## Tabulated distance to the site's neighbours and change in volume per atom for point defects in crystals that contain nitrogen

For 13 point defects in crystals that contain nitrogen, the distance to the site's neighbours and change in volume per atom were calculated with PET-MAD-S 1.6 in UPET, and the results are collected in the following table.

```
crystal	crystal structure	defect	mean distance to neighbours (Å)	change in volume (%)
PtN2	Pa-3	Pb-doped, cell of 48 atoms	2.24	1.95
Ta2VN3	P-6	16.7% Hf	2.18	1.03
MoN	WC type	12.5% W	2.16	-0.09
Zr7HfN8	C2/m	12.5% C	2.28	0.96
Ti2N	I4_1/amd	C-doped, cell of 30 atoms	2.08	0.59
InN	rock salt	6.25% O	2.37	0.25
WN	WC type	S-doped, cell of 36 atoms	2.33	2.68
ZrHf3N4	Imm2	16.7% Bi	2.46	5.44
TaNbCN	P3m1	11.1% Se	2.45	3.60
Sc2GaInN4	P3m1	Se-doped, cell of 32 atoms	2.54	4.20
AlMo3C2N2	P-3m1	12.5% O	2.18	0.11
Sc5AlN6	P2/m	10% Mg	2.27	-0.65
Lu3Sc2N5	R-3m	20% O	2.40	0.95
```

The change in volume per atom ranges from -0.65 % for Sc5AlN6 with 10% Mg to 5.44 % for ZrHf3N4 with 16.7% Bi. The change in volume per atom tends to be larger where the distance to the site's neighbours is larger. Comparison of InN with 6.25% O with Pb-doped PtN2 shows a departure from this pattern. The distance to the site's neighbours of InN with 6.25% O is larger (2.37 Å compared with 2.24 Å), whereas its change in volume per atom is smaller (0.25 % compared with 1.95 %).